We calculated the band gap and effective electron mass of 6 crystals that contain germanium. The method was PBE, and the program was CP2K. The atomic positions and cells had been relaxed with PBEsol before these runs. The calculations do not give the mean atomic mass. We obtain it from the formula.

```
crystal    structure  band gap (eV)  electron mass (mₑ)  mean atomic mass (u)
HfGeO4         P-6m2          4.328                0.77                 52.52
NbInGe2O6     P4/mmm          0.755                0.26                 44.90
Si7Ge3           R3m          0.503                0.26                 41.45
ZrTiGe2O6       I4mm          1.582                0.43                 38.03
ZrGeO4        I4_1/a          3.929                0.84                 37.98
BaGeP2O8        C2/m          4.352                0.65                 33.33
```

In most cases, a crystal with a larger band gap also has a larger effective electron mass. This is a tendency, not a law. Among the departures from this tendency is BaGeP2O8. Its band gap of 4.352 eV exceeds the 3.929 eV of ZrGeO4, whereas its effective electron mass (0.65 mₑ) is smaller than the 0.84 mₑ found for ZrGeO4.